Crystals of three elements: computed elastic constant C11 and Poisson's ratio

Below are the elastic constant C11 and Poisson's ratio of 15 crystals of three elements. These were computed, not measured. We used MACE-MPA-0 as run in MACE.

```
crystal             C11 (GPa)  Poisson's ratio
Nb3AlC2 (P6_3/mmc)      364.9             0.27
Ti2RuC (P6_3/mmc)       313.4             0.38
Ti2RuMo (P4/mmm)        310.7             0.35
Hf2BO (R-3m)            271.2             0.28
NbAl10W (P312)          237.9             0.27
Be3HgO4 (I-42m)         221.0             0.30
HfGa2Co2 (I4/mmm)       166.4             0.38
ZnPtO2 (R-3m)           160.0             0.32
Al4AsP3 (R3m)           159.7             0.31
Al2In3P5 (R3m)          135.8             0.31
NdAuPb (P6_3mc)         131.8             0.28
Li2CS3 (P6_3/mcm)        86.0             0.27
SrInSn (P6_3/mmc)        74.0             0.23
AlSbO4 (I-4)             43.0             0.22
InAgPb2 (P-6m2)          39.6             0.42
```

Knowing the elastic constant C11 did not help to predict the Poisson's ratio here. The two were not clearly related. The Poisson's ratio ranged from 0.22 for AlSbO4 to 0.42 for InAgPb2.